Work function, density of states near the Fermi level and surface energy for a set of films that contain germanium

Calculated values of work function, density of states near the Fermi level and surface energy are reported here for 9 films that contain germanium. All calculations used PBEsol as implemented in GPAW.

| crystal | crystal structure | film | work function (eV) | DOS within 0.2 eV of the Fermi level (states/eV per atom) | surface energy (J/m²) |
|---|---|---|---|---|---|
| Sr2LiGe3(010) | Pnnm | 17.6 Å | 2.52 | 0.2 | 0.419 |
| NbGe2(001) | I4/mmm | 12.7 Å | 4.19 | 0.3 | 1.404 |
| SiGe6C(11-20) | P3m1 | 5.7 Å | 4.75 | 0.4 | 0.770 |
| Ni2SiGe(100) | Pmn2_1 | 5.0 Å | 4.63 | 0.5 | 1.874 |
| Ti2SiGe3(100) | C2 | 8.6 Å | 4.27 | 0.5 | 1.658 |
| TiSiGe(010) | C2/c | 8.4 Å | 4.51 | 0.6 | 1.698 |
| TiNiGe2(100) | Pmn2_1 | 3.9 Å | 4.53 | 0.6 | 1.274 |
| TiVGe2(100) | Imm2 | 9.5 Å | 4.02 | 0.8 | 1.821 |
| Ni3Ge(111) | Cu3Au type | 10.2 Å | 5.00 | 1.1 | 1.962 |

Ni3Ge(111) has the highest density of states near the Fermi level, at 1.1 states/eV per atom. Sr2LiGe3(010) has the lowest, at 0.2 states/eV per atom. The data show a tendency for surface energy to increase with density of states near the Fermi level: entries with a higher density of states near the Fermi level mostly have a higher surface energy.

Compared with Ni2SiGe(100), TiSiGe(010) has a higher density of states near the Fermi level (0.6 states/eV per atom against 0.5 states/eV per atom) but a lower surface energy (1.698 J/m² against 1.874 J/m²), contrary to the tendency. Mean density of states near the Fermi level: 0.7 states/eV per atom for the 3 crystals that contain nickel, 0.5 states/eV per atom for the remaining ones.